## Density and volume per atom of crystals that contain lithium from calculation

We calculated the density and volume per atom of 7 crystals that contain lithium with PBE, using VASP 6.6.1, and collect the results in the table below. The mean atomic mass is included for reference and is fixed by the formula, independent of the calculations.

```
crystal	density (g/cm³)	mean atomic mass (u)	volume per atom (Å³)
Li3B2H9 (P-3m1)	1.02	3.7	6.00
Li2ZrO2 (P6/mmm)	4.21	27.4	10.81
Li2F (antifluorite)	1.42	11.0	12.82
BaLiF3 (cubic perovskite)	5.05	40.3	13.24
Li2Si3 (P-3m1)	2.26	19.6	14.43
Li2S (P1)	1.63	15.3	15.64
Na2Li2ZrP2 (I4/mmm)	1.73	30.4	29.28
```

The mean atomic mass and the density are positively correlated: where the mean atomic mass is higher, the density is usually higher too. For Na2Li2ZrP2 and Li2ZrO2 the trend is reversed: Na2Li2ZrP2 has the higher mean atomic mass of the two (30.4 u against 27.4 u), while its density is lower (1.73 g/cm³ against 4.21 g/cm³). Although the atoms in Na2Li2ZrP2 are heavier than those in Li2ZrO2, each occupies more space, 29.28 Å³ compared with 10.81 Å³. Density being mean atomic mass over volume per atom, this larger volume is what makes Na2Li2ZrP2 the less dense crystal. Of all entries, the density is highest for BaLiF3, at 5.05 g/cm³, and lowest for Li3B2H9, at 1.02 g/cm³.